### A table of crystals that contain bismuth and their volume per atom and density

We calculated the volume per atom and density of 6 crystals that contain bismuth. The method was PBE, and the program was VASP. The results fill the table below. The mean atomic mass is bookkeeping. It follows from the formula of each crystal.

```
crystal     structure  volume per atom (Å³)  mean atomic mass (u)  density (g/cm³)
Sr4Bi           Pm-3m                  57.7                   112              3.2
Ga3Bi2N3         R-3m                  24.2                    84              5.7
Zn3BiO          Pm-3m                  17.4                    84              8.0
In3Bi2          P-3m1                  29.6                   152              8.6
BiC         rock salt                  17.0                   110             10.8
Co2Bi     cubic Laves                  16.1                   109             11.2
```

The density and the volume per atom tend to move in opposite directions. Where the density is higher, the volume per atom is usually smaller. In3Bi2 and Ga3Bi2N3 go against the trend. The density is 8.6 g/cm³ for In3Bi2 and 5.7 g/cm³ for Ga3Bi2N3. But the volume per atom is 29.6 Å³ for In3Bi2 and 24.2 Å³ for Ga3Bi2N3, so it is larger for In3Bi2.

Why is In3Bi2 denser than Ga3Bi2N3, when its volume per atom is larger? Its atoms are heavier on average: 152 u against 84 u. That extra mass more than makes up for the extra room. Sr4Bi has the largest volume per atom in the table, at 57.7 Å³. Co2Bi has the smallest, at 16.1 Å³.